## Calculated density, elastic constant C44 and minimum optical phonon frequency of crystals of three elements

Each row of the table is one of 14 crystals of three elements. The columns give the density, elastic constant C44 and minimum optical phonon frequency. All entries were obtained with PBEsol in VASP 6.6.1.

| crystal | structure | density (g/cm³) | C44 (GPa) | min. optical phonon at Γ (cm⁻¹) |
|---|---|---|---|---|
| SrAl2Te4 | I422 | 4.83 | 20.49 | 37.0 |
| La2Br3F3 | P-6 | 5.61 | 6.72 | 54.0 |
| Sr6SnO8 | Fm-3m | 4.98 | 50.02 | 72.5 |
| K2PtH4 | I4/mmm | 3.69 | 8.63 | 94.7 |
| CdSnO3 | R3c | 7.42 | 71.87 | 94.9 |
| Ga2CuIr | Heusler | 12.05 | 56.02 | 96.9 |
| AgPd2Sn | P4/mmm | 11.16 | 66.32 | 98.1 |
| CaAuSb | half-Heusler | 7.91 | 33.34 | 105.2 |
| Y3MgO | Pm-3m | 4.68 | 54.54 | 128.7 |
| Nb2Al3Ni | P6_3/mmc | 6.17 | 112.01 | 134.4 |
| TiAlRu2 | P4/mmm | 8.41 | 84.75 | 159.1 |
| TiNbRu2 | Heusler | 9.62 | 85.65 | 178.5 |
| GaSiO3 | P-31m | 4.21 | 41.64 | 183.5 |
| HfNbC2 | P4/mmm | 10.61 | 181.11 | 192.4 |

No crystal in the table exceeds the elastic constant C44 of HfNbC2, which is 181.11 GPa. None falls below that of La2Br3F3, which is 6.72 GPa. Where the elastic constant C44 is higher, the minimum optical phonon frequency is mostly higher too. CdSnO3 and GaSiO3 go against this tendency. CdSnO3 has the higher elastic constant C44, 71.87 GPa against 41.64 GPa. Yet its minimum optical phonon frequency is lower, 94.9 cm⁻¹ against 183.5 cm⁻¹. Split the table into the 3 crystals that contain niobium and the others. The mean elastic constant C44 is 126.26 GPa in the first group. It is 44.94 GPa in the second.